We calculated distance to the site's neighbours and substitution energy for 10 point defects in crystals that contain silicon with LDA, using GPAW 26.7.0. The table gives the results.

| crystal | crystal structure | defect | mean distance to neighbours (Å) | substitution energy (eV) |
|---|---|---|---|---|
| Si11Ge | P3m1 | Co-doped, cell of 36 atoms | 2.190 | 1.6 |
| Si2Ge | P3m1 | P-doped, cell of 24 atoms | 2.338 | 0.2 |
| Si7Ge3 | R3m | Ga-doped, cell of 30 atoms | 2.407 | 0.3 |
| SiGe9 | R3m | Ga-doped, cell of 30 atoms | 2.414 | 0.1 |
| NbSiC2 | P6_3mc | As-doped, cell of 32 atoms | 2.417 | 1.1 |
| Si7Ge | R3m | As-doped, +1% biaxial strain in the (0001) plane, cell of 32 atoms | 2.426 | 0.3 |
| SiGe3 | C2/m | P-doped, +1% biaxial strain in the (11-20) plane, cell of 32 atoms | 2.426 | 0.3 |
| Si3Ge3Sn2 | P3m1 | Ga-doped, cell of 32 atoms | 2.438 | -0.2 |
| Si3As4 | P-43m | Sn-doped, cell of 28 atoms | 2.576 | 0.9 |
| SiGe4Sn3 | P-43m | Sb-doped, cell of 32 atoms | 2.649 | 0.7 |

In this set, the distance to the site's neighbours does not follow the substitution energy in any clear way. The distance to the site's neighbours is largest for Sb-doped SiGe4Sn3, at 2.649 Å, and smallest for Co-doped Si11Ge, at 2.190 Å.